Values of electron affinity and minimum direct gap for sheets that contain selenium

This table contains calculated electron affinity and minimum direct gap for 9 sheets that contain selenium. Method: PBEsol+D3. Code: SIESTA. Before the calculations reported here, each structure was relaxed using PBE+D3(BJ).

| crystal | form | electron affinity (eV) | minimum direct gap (eV) |
|---|---|---|---|
| Bi2Sb2Te3Se3 | 2 layers | 4.7 | 0.415 |
| BiSb5Te6Se3 | 2 layers | 4.4 | 0.476 |
| MgIn2Se4 | single layer | 4.5 | 0.800 |
| As2Se3 | 2 layers | 4.4 | 0.806 |
| BiSb3Te4Se2 | single layer | 4.3 | 1.042 |
| Sn3Se2S4 | 2 layers | 5.3 | 1.135 |
| GaSe | 4 layers | 4.0 | 1.165 |
| BiSbTeSe2 | single layer | 4.8 | 1.230 |
| In2SeS | 2 layers | 4.5 | 1.273 |

The minimum direct gap does not follow the electron affinity in any consistent way here. No crystal in the table exceeds In2SeS in minimum direct gap (1.273 eV), and none falls below Bi2Sb2Te3Se3 (0.415 eV).